### Maximum shift of a host atom and outward shift of the neighbours of point defects in crystals that contain tellurium

Here we have 6 point defects in crystals that contain tellurium, and the table gives their maximum shift of a host atom and outward shift of the neighbours as we calculate them with PBE+D3(BJ) in VASP.

| crystal | crystal structure | defect | max. shift of a host atom (Å) | mean outward shift of neighbours (Å) |
|---|---|---|---|---|
| Sn2TeSeS2 | P3m1 | Sn vacancy (next to 3 S and 3 Se), cell of 23 atoms | 1.420 | -0.064 |
| BiTe | P-3m1 | Bi vacancy (site 3 of 3), cell of 35 atoms | 0.393 | -0.381 |
| Nb2Mo2Te3Se5 | Pm | Se vacancy (site 5 of 5), cell of 23 atoms | 0.213 | 0.164 |
| NbWTe2Se2 | P3m1 | Te-on-Se antisite (next to 3 Nb), cell of 24 atoms | 0.116 | 0.108 |
| Sb4Te3S3 | R3m | S-on-Te antisite (site 2 of 3), cell of 30 atoms | 0.078 | -0.077 |
| ScSb3Te4Se2 | R3m | Te-on-Sb antisite (site 2 of 3), cell of 30 atoms | 0.036 | 0.013 |

The outward shift of the neighbours runs from -0.381 Å for the Bi vacancy in BiTe up to 0.164 Å for the Se vacancy in Nb2Mo2Te3Se5. If we plot outward shift of the neighbours against maximum shift of a host atom for these crystals, we get no clear pattern.